Table of maximum gap near the Fermi level and maximum atomic spin moment for point defects in crystals that contain tin

Using GPAW 26.7.0 with WC, maximum gap near the Fermi level and maximum atomic spin moment were computed for 8 point defects in crystals that contain tin, and these values make up the table below. Before these calculations, all structures were relaxed with a different method, PBEsol.

```
crystal     crystal structure                                      defect  max. gap near the Fermi level (eV)  max. spin moment of an atom (μB)
Si5SnC6                  P3m1  Si vacancy (site 3 of 5), cell of 47 atoms                                0.54                              0.06
Sn3Se5S                     –           Sb-doped, sheet, cell of 27 atoms                                0.20                              0.13
SnPS3                       –                               25% Tl, sheet                                1.41                              0.14
Al2Cd3SnO8                 Cm  Cd vacancy (site 2 of 3), cell of 27 atoms                                0.89                              0.17
SnF2                 P4_12_12                                      25% In                                1.53                              0.29
Mg2GeSnN4                  Pc                                      25% Cu                                0.75                              0.47
SnS2                 I4_1/amd                  Fe-doped, cell of 24 atoms                                0.35                              1.64
Cu2ZnSnS4                 I-4                  Cr-doped, cell of 32 atoms                                0.33                              2.02
```

No clear connection between maximum atomic spin moment and maximum gap near the Fermi level can be read from these values. At the top of the range stands SnF2 with 25% In, with a maximum gap near the Fermi level of 1.53 eV. At the bottom stands Sb-doped Sn3Se5S, with 0.20 eV.